**Point defects in crystals that contain silicon: gap between filled and empty levels and distance to the site's neighbours**

Listed below are 11 point defects in crystals that contain silicon with their gap between filled and empty levels and distance to the site's neighbours, as calculated with HSE06 in the unnamed plane-wave code.

| crystal | crystal structure | defect | gap between filled and empty levels (eV) | mean distance to neighbours (Å) |
|---|---|---|---|---|
| Si | Cmcm | Bi-doped, cell of 60 atoms | 0.000 | 2.653 |
| InCuSiSe4 | I-4 | B-doped, cell of 35 atoms | 0.000 | 2.065 |
| CdCuAgSiTe4 | I-4 | Au-doped, cell of 40 atoms | 0.000 | 2.757 |
| WSi2 | P6_222 | 5.56% Sn | 0.326 | 2.704 |
| BaSi2 | Pnma | Zn-doped, cell of 48 atoms | 1.010 | 2.750 |
| In2Si2O7 | C2/m | Ge-doped, cell of 33 atoms | 1.092 | 2.113 |
| MgSiN2 | Pna2_1 | Cl-doped, cell of 32 atoms | 2.042 | 2.283 |
| Si2N2O | Cmc2_1 | 6.25% Ru | 2.869 | 1.894 |
| SrSiO3 | cubic perovskite | S-doped, cell of 40 atoms | 4.011 | 2.273 |
| Si3N4 | P6_3/m | 8.33% Pb | 4.113 | 2.033 |
| ZrSiO4 | I4_1/a | Ge-doped, cell of 48 atoms | 5.998 | 1.750 |

The crystals with the larger gap between filled and empty levels generally had the smaller distance to the site's neighbours. The tendency did not hold for Zn-doped BaSi2 and B-doped InCuSiSe4. With a larger gap between filled and empty levels (1.010 eV against 0.000 eV), Zn-doped BaSi2 nevertheless had the larger distance to the site's neighbours of the two (2.750 Å against 2.065 Å). No crystal in the table exceeded Au-doped CdCuAgSiTe4 in distance to the site's neighbours, which came to 2.757 Å, and none fell below Ge-doped ZrSiO4, at 1.750 Å.